The table below lists the maximum atomic spin moment, density of states near the Fermi level and distance to the site's neighbours of 11 point defects in crystals that contain iron, all calculated with HSE06 in the unnamed code.

```
crystal	crystal structure	defect	max. spin moment of an atom (μB)	DOS within 0.4 eV of the Fermi level (states/eV per atom)	mean distance to neighbours (Å)
MnFe2O4	spinel	Pt-doped, cell of 28 atoms	4.317	0.01	2.0115
Fe5SiB2	I4/mcm	Al-doped, cell of 32 atoms	2.927	0.28	2.3514
FeCo2Ge	Heusler	25% Ni	3.311	0.13	2.4630
FeCo2Si	Heusler	Cu-doped, cell of 32 atoms	3.252	0.21	2.4755
FeNi3	Cu3Au type	Re-doped, cell of 32 atoms	3.577	0.22	2.5433
AlFeCo2	Heusler	Mn-doped, cell of 32 atoms	3.553	0.35	2.5462
Fe	bcc	12.5% Pd	3.198	0.47	2.5522
FeCo	CsCl type	12.5% Sc	3.215	0.31	2.6110
AlFe3	Fm-3m	25% Pb	3.049	0.31	2.6804
FePt3	P4/mmm	Co-doped, cell of 32 atoms	3.911	0.41	2.7162
FePd3	Cu3Au type	25% Ni	3.827	0.49	2.7341
```

Looking down the density of states near the Fermi level column, the largest value belongs to FePd3 with 25% Ni (0.49 states/eV per atom) and the smallest to Pt-doped MnFe2O4 (0.01 states/eV per atom). On the whole, a higher density of states near the Fermi level goes with a larger distance to the site's neighbours in this table. Not every pair follows this. Although Al-doped Fe5SiB2 has a higher density of states near the Fermi level than Cu-doped FeCo2Si (0.28 states/eV per atom against 0.21 states/eV per atom), its distance to the site's neighbours is smaller (2.3514 Å against 2.4755 Å).